For this exercise I calculated the maximum atomic spin moments of 16 crystals of two elements with LDA, running FLEUR MaX-R8.1, and collected the results in the table below. All calculations start from structures relaxed with another method, PBEsol. The mean atomic mass in the table is not a result of the calculations. It follows from the formula alone.

```
crystal              max. spin moment of an atom (μB)  mean atomic mass (u)
CoPt7 (Fm-3m)                                   2.029                 178.1
HfFe2 (cubic Laves)                             1.419                  96.7
Co5Pd (R32)                                     1.681                  66.8
CoGe (CsCl type)                                0.517                  65.8
CoCu5 (C2/m)                                    1.098                  62.8
Co3Cu5 (Im-3m)                                  1.162                  61.8
Co3Ni (C2/m)                                    1.597                  58.9
CoNi5 (C2/m)                                    1.668                  58.7
Fe5Ni (P-6m2)                                   0.000                  56.3
AlCo3 (Pmmn)                                    1.175                  50.9
CrS (NiAs type)                                 1.823                  42.0
Al2Co (P-3m1)                                   0.309                  37.6
NiO (R-3m)                                      1.163                  37.3
MgTi (P4/mmm)                                   0.000                  36.1
Cr2O3 (R-3c)                                    2.646                  30.4
NdB6 (Pm-3m)                                    3.245                  29.9
```

Maximum atomic spin moment does not follow mean atomic mass here in any way I can make out.